Lattice parameter a and density for a set of crystals of space group P6_3/mmc that contain phosphorus

Listed are 6 crystals of space group P6_3/mmc that contain phosphorus together with their lattice parameter a and density. The values were calculated in UPET with PET-MAD-S 1.6+D3(BJ). The mean atomic mass is included for reference. It is derived from the composition, not calculated.

```
crystal  a (Å)  mean atomic mass (u)  density (g/cm³)
Li3P      4.20                    13              1.5
PF5       5.42                    21              2.8
KZnP      4.04                    45              3.2
CaGa2P2   3.82                    48              3.9
Ba3BPO3   5.49                    63              4.7
SrIn2P2   4.09                    76              4.9
```

Sorted by density, the crystals appear in exactly the same order as when sorted by mean atomic mass, without exception. At the upper end of the density values stands SrIn2P2, with 4.9 g/cm³. At the lower end stands Li3P, with 1.5 g/cm³.